Calculated values (HSE06, VASP) of the formation energy and lattice parameter a are tabulated for 7 crystals with the cubic perovskite structure.

| crystal | formation energy (eV/atom) | a (Å) |
|---|---|---|
| LaAlO3 | -3.50 | 3.78 |
| BaTiO3 | -3.27 | 3.98 |
| KNbO3 | -2.64 | 3.98 |
| SrGeO3 | -2.31 | 3.80 |
| BaTiS3 | -1.77 | 4.79 |
| BaTiSe3 | -1.59 | 5.03 |
| TlPbBr3 | -0.95 | 5.91 |

Of all entries, the formation energy is highest for TlPbBr3, at -0.95 eV/atom, and lowest for LaAlO3, at -3.50 eV/atom. Where the formation energy is higher, the lattice parameter a is mostly larger too. SrGeO3 and BaTiO3 run against this. SrGeO3 has the higher formation energy (-2.31 eV/atom against -3.27 eV/atom), but its lattice parameter a, 3.80 Å, is smaller than the 3.98 Å of BaTiO3. With only one element changing down its group, the formation energy increases throughout: BaTiO3 -3.27 eV/atom, BaTiS3 -1.77 eV/atom, BaTiSe3 -1.59 eV/atom.